# Crystals of four elements: density of states near the Fermi level and mean nearest-neighbour distance

Below are 10 crystals of four elements. For each, density of states near the Fermi level and mean nearest-neighbour distance were calculated with PBEsol, using VASP 6.6.1. The calculations say nothing about whether each crystal can be made. Some of them exist only on paper.

```json
[
  {"crystal": "Y4BiAsO4 (C2/m)", "DOS within 0.2 eV of the Fermi level (states/eV per atom)": 0.13, "mean nearest-neighbour distance (Å)": 2.4280},
  {"crystal": "Sc2TiAgN4 (P-6m2)", "DOS within 0.2 eV of the Fermi level (states/eV per atom)": 0.20, "mean nearest-neighbour distance (Å)": 2.0434},
  {"crystal": "Hf2TaNb2C5 (C2/m)", "DOS within 0.2 eV of the Fermi level (states/eV per atom)": 0.31, "mean nearest-neighbour distance (Å)": 2.2383},
  {"crystal": "V2SnPbO6 (Fm-3m)", "DOS within 0.2 eV of the Fermi level (states/eV per atom)": 0.35, "mean nearest-neighbour distance (Å)": 2.0772},
  {"crystal": "AlGa2Sb2As (I-4m2)", "DOS within 0.2 eV of the Fermi level (states/eV per atom)": 0.37, "mean nearest-neighbour distance (Å)": 2.7469},
  {"crystal": "Zr2Si3Ge3C2 (R3m)", "DOS within 0.2 eV of the Fermi level (states/eV per atom)": 0.56, "mean nearest-neighbour distance (Å)": 2.1719},
  {"crystal": "ZrV2IrSi4 (Pm)", "DOS within 0.2 eV of the Fermi level (states/eV per atom)": 0.57, "mean nearest-neighbour distance (Å)": 2.4568},
  {"crystal": "SrNiWAs2 (I-4m2)", "DOS within 0.2 eV of the Fermi level (states/eV per atom)": 0.77, "mean nearest-neighbour distance (Å)": 2.6077},
  {"crystal": "Sc2V2NiAu (P4/mmm)", "DOS within 0.2 eV of the Fermi level (states/eV per atom)": 1.04, "mean nearest-neighbour distance (Å)": 2.6970},
  {"crystal": "CeIn3Cd2Rh (P-4m2)", "DOS within 0.2 eV of the Fermi level (states/eV per atom)": 1.20, "mean nearest-neighbour distance (Å)": 2.8591}
]
```

Crystals with a higher density of states near the Fermi level mostly have a larger mean nearest-neighbour distance as well. V2SnPbO6 does not follow this. Its density of states near the Fermi level is higher than that of Y4BiAsO4, 0.35 states/eV per atom against 0.13 states/eV per atom. Yet its mean nearest-neighbour distance is smaller: 2.0772 Å against 2.4280 Å.